For 6 crystals of four elements, the density of states near the Fermi level and density were calculated with PBEsol in VASP, and the results are collected below.

```
crystal     structure  DOS within 0.2 eV of the Fermi level (states/eV per atom)  density (g/cm³)
CoPtSiGe       Pmc2_1                                                        0.2            10.77
Ag4AuPdSn2         Pm                                                        0.3            11.41
Zn3GaNi3Pb       Amm2                                                        0.5             9.71
ZrRuWN3           P-6                                                        0.7            10.39
BaIn2CoAg        I4mm                                                        0.9             7.52
Fe6CoNi2Pd       P4mm                                                        0.9             8.98
```

Of the crystals in the table, Ag4AuPdSn2 has the highest density, at 11.41 g/cm³, while BaIn2CoAg has the lowest, at 7.52 g/cm³. Crystals with a higher density tend to have a lower density of states near the Fermi level. One exception is Ag4AuPdSn2, which has a higher density than CoPtSiGe (11.41 g/cm³ against 10.77 g/cm³) but a higher density of states near the Fermi level (0.3 states/eV per atom against 0.2 states/eV per atom). The 3 crystals that contain cobalt have a mean density of 9.09 g/cm³, against 10.50 g/cm³ for the others.